Computed distance to the site's neighbours and density of states near the Fermi level of point defects in crystals that contain sulfur

For 9 point defects in crystals that contain sulfur, distance to the site's neighbours and density of states near the Fermi level were calculated with PBE in the unnamed code and are given in the table.

| crystal | crystal structure | defect | mean distance to neighbours (Å) | DOS within 0.4 eV of the Fermi level (states/eV per atom) |
|---|---|---|---|---|
| Sn4Te2SeS5 | Cm | 25% I | 3.231 | 0.2 |
| TaSn2Se3S3 | – | I-doped, sheet, cell of 27 atoms | 3.146 | 0.3 |
| Hf2Te3S3 | – | 8.33% Se, sheet | 2.777 | 0.2 |
| LaZnSbS | P4/nmm | Zr-doped, cell of 32 atoms | 2.502 | 0.1 |
| Nb4PC2S | P-6m2 | O-doped, +2.4% biaxial strain in the (0001) plane, cell of 32 atoms | 2.443 | 0.4 |
| GaCuS2 | Cm | 25% Mg, −1% biaxial strain in the (10-10) plane | 2.441 | 0.2 |
| MgNi4S8 | R-3m | Cu-doped, cell of 26 atoms | 2.396 | 0.5 |
| ReMoTe2S2 | Imm2 | W-doped, cell of 24 atoms | 2.356 | 0.4 |
| MgCu5S6 | Cm | 20% Al | 2.301 | 0.6 |

Where the distance to the site's neighbours was larger, the density of states near the Fermi level was mostly lower. Against this tendency, Sn4Te2SeS5 with 25% I had a larger distance to the site's neighbours than Zr-doped LaZnSbS (3.231 Å and 2.502 Å) but a higher density of states near the Fermi level (0.2 states/eV per atom and 0.1 states/eV per atom). Of the crystals listed, Sn4Te2SeS5 with 25% I had the largest distance to the site's neighbours, 3.231 Å, and MgCu5S6 with 20% Al the smallest distance to the site's neighbours, 2.301 Å.